The following table gives the mean nearest-neighbour distance and surface energy of 9 films that contain gallium. Every value in it was calculated with PET-OMAD-S+D3(BJ) in UPET 0.3.1.

| crystal | crystal structure | film | mean nearest-neighbour distance (Å) | surface energy (J/m²) |
|---|---|---|---|---|
| GaAlSb2(11-20) | R3m | 4.3 Å | 2.61 | 0.732 |
| GaAs(10-10) | wurtzite | 3.5 Å | 2.40 | 0.747 |
| AlGa2Sb3(100) | I-4m2 | 8.8 Å | 2.63 | 0.803 |
| Al2GaAs3(11-20) | P3m1 | 4.0 Å | 2.40 | 0.888 |
| AlGaPN(11-20) | P3m1 | 5.2 Å | 1.98 | 1.101 |
| GaBPN(11-20) | R3m | 9.6 Å | 1.72 | 1.858 |
| AlGaInN3(11-20) | P3m1 | 8.1 Å | 1.91 | 2.001 |
| AlGa5N6(10-10) | P31m | 4.8 Å | 1.86 | 2.308 |
| Sc3Ga2N5(100) | C2/m | 9.0 Å | 2.02 | 3.309 |

The mean nearest-neighbour distance ranges from 1.72 Å for GaBPN(11-20) up to 2.63 Å for AlGa2Sb3(100). On the whole, crystals with a higher surface energy have a smaller mean nearest-neighbour distance, though the rule is not strict. Not every pair fits. For Sc3Ga2N5(100) and GaBPN(11-20) the surface energy is 3.309 J/m² and 1.858 J/m², the mean nearest-neighbour distance 2.02 Å and 1.72 Å, so Sc3Ga2N5(100) has the larger mean nearest-neighbour distance in spite of its higher surface energy.